**Crystals of two elements: volume per atom, density and Fermi velocity**

RPBE calculations in SIESTA 5.4.2 gave the volume per atom, density and Fermi velocity listed here for 20 crystals of two elements. The mean atomic mass follows from the formula alone and was not calculated.

| crystal | structure | mean atomic mass (u) | volume per atom (Å³) | density (g/cm³) | mean Fermi velocity (×10⁵ m/s) |
|---|---|---|---|---|---|
| MgN2 | I4/mmm | 17.4 | 10.54 | 2.75 | 3.904 |
| ZrN | rock salt | 52.6 | 12.36 | 7.07 | 10.063 |
| Co2Si | antifluorite | 48.7 | 12.56 | 6.43 | 2.790 |
| Al2Ni | Immm | 37.6 | 13.56 | 4.60 | 7.599 |
| NbN | zinc blende | 53.5 | 13.75 | 6.46 | 3.718 |
| NiSi | rock salt | 43.4 | 13.77 | 5.23 | 7.694 |
| NbRu3 | Cu3Au type | 99.0 | 15.01 | 10.95 | 4.678 |
| RuMo | P4/mmm | 98.5 | 15.06 | 10.86 | 5.766 |
| PtRh | R-3m | 149.0 | 15.14 | 16.34 | 3.938 |
| TaAl3 | I4/mmm | 65.5 | 16.03 | 6.78 | 3.449 |
| WMo | CsCl type | 139.9 | 16.21 | 14.33 | 6.005 |
| AgIr | WC type | 150.0 | 16.38 | 15.21 | 2.906 |
| TiAl | I4_1/amd | 37.4 | 16.75 | 3.71 | 3.044 |
| GaAs | rock salt | 72.3 | 20.63 | 5.82 | 8.845 |
| HfAs | rock salt | 126.7 | 20.70 | 10.17 | 8.012 |
| Ga2Au | antifluorite | 112.1 | 20.85 | 8.93 | 11.271 |
| InAg | WC type | 111.3 | 22.42 | 8.25 | 11.233 |
| ScCd | CsCl type | 78.7 | 22.84 | 5.72 | 3.352 |
| CaSi | Cmcm | 34.1 | 24.41 | 2.32 | 3.814 |
| LaHg2 | P6/mmm | 180.0 | 26.83 | 11.14 | 4.657 |

At 11.271 ×10⁵ m/s, the Fermi velocity of Ga2Au is the highest in the table. At 2.790 ×10⁵ m/s, that of Co2Si is the lowest. In this table, Fermi velocity and mean atomic mass show no clear relation. NbRu3 (4.678 ×10⁵ m/s) and LaHg2 (4.657 ×10⁵ m/s) hardly differ in Fermi velocity, but their mean atomic mass is 99.0 u and 180.0 u.